# Table of mean nearest-neighbour distance and surface energy for films that contain sodium

Values of mean nearest-neighbour distance and surface energy for 11 films that contain sodium are given below. They were computed with UPET using PET-OMat-S+D3(BJ).

\begin{tabular}{lrrrr}
\hline
crystal & crystal structure & film & mean nearest-neighbour distance (Å) & surface energy (J/m²) \\
\hline
BaNaBi(10-10) & P-62m & 14.8 Å & 3.353 & 0.612 \\
NaLaTe2(10-10) & R-3m & 7.9 Å & 3.062 & 0.832 \\
NaI(110) & rock salt & 4.5 Å & 3.038 & 0.288 \\
K3Na2Cl5(100) & Immm & 8.3 Å & 2.830 & 0.392 \\
Na2LaLuS4(010) & C2/m & 6.1 Å & 2.682 & 1.070 \\
Na3PS4(001) & I-43m & 17.3 Å & 2.337 & 0.485 \\
NaF(001) & rock salt & 11.4 Å & 2.311 & 0.517 \\
NaCoO2(11-20) & R-3m & 8.7 Å & 1.995 & 1.551 \\
Na2PdC2(11-20) & P-3m1 & 8.9 Å & 1.904 & 0.630 \\
Na3VO4(100) & I-42m & 5.0 Å & 1.900 & 0.904 \\
NaNO2(100) & Imm2 & 5.3 Å & 1.558 & 0.348 \\
\hline
\end{tabular}

Surface energy: maximum 1.551 J/m² for NaCoO2(11-20), minimum 0.288 J/m² for NaI(110). No clear dependence of mean nearest-neighbour distance on surface energy is apparent in these data. For the 3 entries that contain oxygen, the mean surface energy is 0.934 J/m². It is 0.603 J/m² for all other entries.